**Calculated bulk modulus, Debye temperature and volume per atom for crystals of space group Immm**

For this exercise we calculated the bulk modulus, Debye temperature and volume per atom of 17 crystals of space group Immm with PET-OMat-S, using UPET 0.3.1, and collected the results in the table. The mean atomic mass is included for comparison. It is taken from the formula and does not depend on the calculations.

```
crystal     bulk modulus (GPa)  mean atomic mass (u)  elastic Debye temperature (K)  volume per atom (Å³)
Ti2VC3                   264.5                 30.45                          913.3                  9.76
CaMg3H8                   43.8                 10.09                          552.6                 11.51
Fe2WB4                   294.1                 48.40                          681.6                  8.32
Li3NiC4                   69.2                 15.94                          654.5                 10.12
Sc2MnS3                  105.2                 40.17                          414.1                 17.51
VW2Si6                   198.7                 65.24                          598.1                 13.43
CoPt2Si6                 154.5                 68.62                          276.8                 15.06
HfV2C3                   264.6                 52.73                          646.0                 10.20
AlCo2Rh                  184.4                 61.94                          443.0                 12.40
HfTa2C3                  286.1                 96.07                          541.3                 11.60
Hf3C2N                   247.0                 95.58                          529.9                 12.25
MnCoNi5Pt                180.8                 75.30                          420.8                 11.77
AgW3                     230.9                164.85                          278.2                 16.48
NbW3Si8                  204.5                 72.43                          574.1                 13.95
HfNb2C3                  268.1                 66.72                          614.2                 11.76
Zr2Hf2TiN5               242.4                 65.73                          551.7                 11.51
Mg6SiGe2                  57.1                 35.46                          459.8                 21.77
```

No crystal in the table exceeds Ti2VC3 in Debye temperature (913.3 K), and none falls below CoPt2Si6 (276.8 K). Compare the volume per atom with the Debye temperature: where the first is larger, the second is usually lower. A counterexample is found in VW2Si6 and HfTa2C3: 13.43 Å³ against 11.60 Å³ in volume per atom, so VW2Si6 has the larger volume per atom, but 598.1 K against 541.3 K in Debye temperature, so its Debye temperature is higher.